Calculated band gaps of crystals of space group Imm2 that contain nitrogen

The table covers 12 crystals of space group Imm2 that contain nitrogen. Its columns give the band gaps, as calculated with LDA in SIESTA. The geometries come from an earlier relaxation with r2SCAN. Unlike the other values, the mean atomic mass follows directly from the formula.

| crystal | band gap (eV) | mean atomic mass (u) |
|---|---|---|
| Al4GaP4N | 0.51 | 31.56 |
| Nb2CrCN2 | 0.00 | 46.31 |
| Hf2Ti2NbC3N2 | 0.00 | 60.97 |
| Hf2Ti2NbC4N | 0.00 | 60.77 |
| Ti2NbMoN2 | 0.00 | 52.10 |
| Y2ScAlInN5 | 0.71 | 43.46 |
| Y3AlInN5 | 0.77 | 47.86 |
| Sc3AlInN5 | 0.70 | 34.67 |
| Hf2Ti2NbC2N3 | 0.00 | 61.17 |
| AlGaInN3 | 1.07 | 42.26 |
| YSc2AlInN5 | 0.64 | 39.07 |
| Ga5P4N | 0.24 | 48.65 |

With a mean atomic mass of 47.86 u, Y3AlInN5 is close to Ga5P4N at 48.65 u. Yet the band gap of Y3AlInN5 is 0.77 eV, against 0.24 eV for Ga5P4N. Most crystals with a higher mean atomic mass show a smaller band gap. Y3AlInN5 and Al4GaP4N are an exception. Y3AlInN5 has the higher mean atomic mass (47.86 u against 31.56 u). Yet its band gap is larger, at 0.77 eV against 0.51 eV. The 6 crystals that contain aluminium have a mean band gap of 0.73 eV. The others have a mean of 0.04 eV. Calculations with LDA usually underestimate band gaps compared with measurement.